Table of minimum direct gaps for crystals that contain selenium

For 15 crystals that contain selenium, the minimum direct gaps were calculated with PBEsol using VASP 6.6.1, and the results are given in the following table. No calculation was needed for the mean atomic mass, which was derived from the formula of each crystal.

\begin{tabular}{lrrr}
\hline
crystal & structure & minimum direct gap (eV) & mean atomic mass (u) \\
\hline
SbAs3Te5Se & Cm & 0.3 & 106 \\
CaLuScTe2Se2 & P2/m & 0.4 & 96 \\
Cd3Te2Se & Cm & 0.5 & 112 \\
ZnPb4Se5 & I-4m2 & 0.5 & 129 \\
CdSnTeSe & R3m & 0.8 & 109 \\
GeSe & Pnma & 0.8 & 76 \\
Cd3Pb3SeS5 & P3m1 & 0.9 & 100 \\
Zn2Pb3Se2S3 & Cm & 1.1 & 101 \\
BaCuSeF & P4/nmm & 1.3 & 75 \\
Mg2PbSe2S & P-3m1 & 1.5 & 74 \\
MgZn2Se2S & Cmc2\_1 & 2.0 & 58 \\
Sr3CaSe4 & Pm-3m & 2.0 & 77 \\
CsYCdSe3 & Cmcm & 2.1 & 95 \\
Sr5TeSe4 & I4/m & 2.2 & 88 \\
Rb2SeCl6 & Fm-3m & 2.7 & 51 \\
\hline
\end{tabular}

- The table showed a tendency for the minimum direct gap to be smaller in crystals where the mean atomic mass was higher.
- This tendency did not hold for CsYCdSe3 and BaCuSeF. Although CsYCdSe3 had the higher mean atomic mass (95 u against 75 u), its minimum direct gap of 2.1 eV was larger than the 1.3 eV of BaCuSeF.
- The largest minimum direct gap in the table was that of Rb2SeCl6 (2.7 eV), and the smallest was that of SbAs3Te5Se (0.3 eV).
- Although their mean atomic mass was almost identical, 96 u for CaLuScTe2Se2 and 95 u for CsYCdSe3, the two differed clearly in minimum direct gap, with 0.4 eV against 2.1 eV.